### Calculated bulk modulus, volume per atom and Young's modulus for crystals of the Cu3Au type that contain rhodium

The table below lists the bulk modulus, volume per atom and Young's modulus of 6 crystals of the Cu3Au type that contain rhodium, calculated with r2SCAN in the unnamed code.

```
crystal  bulk modulus (GPa)  volume per atom (Å³)  Young's modulus (GPa)
NbRh3                 274.0                  14.4                 397.35
TaRh3                 286.4                  14.4                 413.54
Rh3Mo                 293.6                  14.0                 406.40
Rh3Ru                 296.8                  13.7                 450.41
RhRu3                 322.8                  13.6                 528.55
VRh3                  279.7                  13.4                 427.19
```

If the crystals are compared in pairs, the one with the higher Young's modulus usually has the smaller volume per atom. The trend does not hold everywhere. Compare TaRh3 and Rh3Mo, with a Young's modulus of 413.54 GPa and 406.40 GPa respectively. Although TaRh3 has the higher Young's modulus, its volume per atom of 14.4 Å³ is larger than the 14.0 Å³ found for Rh3Mo.